The mean nearest-neighbour distance and density shown below were computed for 10 crystals of space group P4mm that contain aluminium using PBEsol in VASP. The mean atomic mass is not a result of the calculations but follows directly from the chemical formula.

```
crystal       mean atomic mass (u)  mean nearest-neighbour distance (Å)  density (g/cm³)
Sc2Al2GaInN6                  34.4                                2.059             5.52
Y2ScAlN4                      38.2                                2.122             5.12
Al5Ni3CuRu                    47.6                                2.508             6.42
Al5Ni3CuRh                    47.7                                2.503             6.46
Ti3Ta2Al11                    50.1                                2.750             5.33
Al2CuRh                       55.1                                2.501             6.75
La2Al6AgAu                    74.5                                2.666             6.02
AlCoRuSn                      76.4                                2.594             9.13
AlIn4Sb4P                    100.4                                2.869             6.46
Al2CoPt3                     116.4                                2.533            14.25
```

A larger mean nearest-neighbour distance generally goes along with a higher mean atomic mass in this set. An example of an exception is provided by Ti3Ta2Al11 and Al2CoPt3. The mean nearest-neighbour distance is larger for Ti3Ta2Al11 (2.750 Å) than for Al2CoPt3 (2.533 Å), but the mean atomic mass is lower for Ti3Ta2Al11, at 50.1 u against 116.4 u.

The comparison of Al5Ni3CuRu with Al2CuRh gives a further case of this kind. With a mean nearest-neighbour distance of 2.508 Å, Al5Ni3CuRu lies above Al2CuRh at 2.501 Å, and still its mean atomic mass (47.6 u) is lower than that of Al2CuRh (55.1 u). At one end of the range stands AlIn4Sb4P, with a mean nearest-neighbour distance of 2.869 Å, and at the other Sc2Al2GaInN6, with 2.059 Å.